**Band gaps of crystals that contain oxygen**

For 16 crystals that contain oxygen, the band gaps listed here come from calculations with rSCAN, carried out in GPAW 26.7.0. Before these calculations, the crystal structures had been relaxed with a different method, PBEsol. Unlike the other columns, the mean atomic mass needs no calculation of this kind, since it comes straight from the formula.

| crystal | structure | mean atomic mass (u) | band gap (eV) |
|---|---|---|---|
| In2O | Pn-3m | 82 | 0.00 |
| ZrPbBi2O6 | I-42m | 81 | 0.21 |
| SnO2 | fluorite | 50 | 0.71 |
| CuRhO2 | R-3m | 50 | 0.98 |
| Hf3TiO8 | Pmmm | 59 | 2.04 |
| PbTiO3 | Amm2 | 61 | 2.17 |
| CsRbO2 | Imm2 | 63 | 2.21 |
| GeO2 | I4_1/amd | 35 | 3.01 |
| SiGeSnO6 | P2 | 35 | 3.55 |
| BaZrO3 | cubic perovskite | 55 | 3.73 |
| ZrHfO4 | Cmmm | 56 | 4.18 |
| ZrO2 | P4_2/nmc | 41 | 4.58 |
| ZrSiGeO6 | P2 | 32 | 5.14 |
| YScSi2O7 | C2 | 27 | 5.31 |
| LaOF | half-Heusler | 58 | 5.42 |
| CO2 | P3_121 | 15 | 6.95 |

- As a rule, crystals with a larger band gap here have a lower mean atomic mass, though the pattern is not without exceptions.
- Not every crystal follows suit. Although LaOF exceeds GeO2 in band gap, with 5.42 eV against 3.01 eV, its mean atomic mass of 58 u is higher than that of GeO2, which is 35 u.
- A second exception involves CsRbO2 and SnO2: CsRbO2 has the larger band gap, 2.21 eV against 0.71 eV, yet its mean atomic mass is higher, at 63 u compared with 50 u for SnO2.